The table lists electron affinity, ionisation energy and maximum atomic spin moment for 8 films that contain oxygen. All values were calculated with r2SCAN in the unnamed plane-wave code.

| crystal | crystal structure | film | electron affinity (eV) | ionisation energy (eV) | max. spin moment of an atom (μB) |
|---|---|---|---|---|---|
| TiRuO4(010) | Cmmm | 6.6 Å | 5.7 | 5.7 | 0.997 |
| NbVO4(110) | I4_1md | 4.7 Å | 4.8 | 5.6 | 1.454 |
| TiNiO3(10-11) | R-3 | 8.4 Å | 4.6 | 6.1 | 1.627 |
| V2Mn2O7(010) | C2/m | 8.5 Å | 4.4 | 5.3 | 3.954 |
| Sr2Fe2Se2OF2(100) | I4/mmm | 4.0 Å | 4.1 | 4.4 | 3.388 |
| TiCoO3(0001) | R-3 | 9.3 Å | 3.5 | 4.5 | 2.529 |
| Sr2FeCuSO3(100) | P4/nmm | 7.7 Å | 3.4 | 3.5 | 3.911 |
| Nb2Cu3O8(010) | P-1 | 14.4 Å | 3.3 | 3.4 | 0.677 |

No clear link between maximum atomic spin moment and electron affinity appears here. V2Mn2O7(010) has the largest maximum atomic spin moment in the table, at 3.954 μB. Nb2Cu3O8(010) has the smallest maximum atomic spin moment, at 0.677 μB. A similar maximum atomic spin moment does not mean a similar electron affinity. V2Mn2O7(010) and Sr2FeCuSO3(100) show this: 3.954 μB and 3.911 μB, but 4.4 eV and 3.4 eV.